Below are 8 point defects in crystals that contain indium with their gap between filled and empty levels and defect formation energy. Each value was calculated in Quantum ESPRESSO 7.5 with PBEsol.

```
crystal     crystal structure                                                      defect  gap between filled and empty levels (eV)  defect formation energy (eV)
Sc3Al2InN6                 C2           Sc-on-Al antisite (site 2 of 2), cell of 36 atoms                                     1.152                         -1.61
Al6InAs2P5               Imm2  P-on-As antisite (next to 2 Al and 2 In), cell of 28 atoms                                     1.221                         -0.23
InAlSb2                 P-4m2                         In-on-Al antisite, cell of 32 atoms                                     0.428                          0.08
GaInN2                   P3m1         N vacancy (next to 1 Ga and 3 In), cell of 31 atoms                                     0.000                          1.66
Ga3InP4                 P-43m                          P-on-In antisite, cell of 32 atoms                                     0.138                          2.21
InAlN2                   P3m1         N vacancy (next to 3 Al and 1 In), cell of 35 atoms                                     0.000                          3.87
In3BiO6                    R3                  In vacancy (site 3 of 3), cell of 29 atoms                                     0.000                          5.28
Y2Sc2InN5                C2/m                                 Y vacancy, cell of 29 atoms                                     0.000                          8.91
```

The table shows a trend. Where the gap between filled and empty levels is larger, the defect formation energy is mostly lower. Compare the P-on-As antisite in Al6InAs2P5 and the Sc-on-Al antisite in Sc3Al2InN6. The P-on-As antisite in Al6InAs2P5 has the larger gap between filled and empty levels, 1.221 eV against 1.152 eV. But its defect formation energy is higher, -0.23 eV against -1.61 eV. For the 4 crystals that contain aluminium, the gap between filled and empty levels averages 0.700 eV. For the remaining crystals it averages 0.035 eV.

The defects listed have no charge. Their energies use the pure elements as the source and sink of atoms.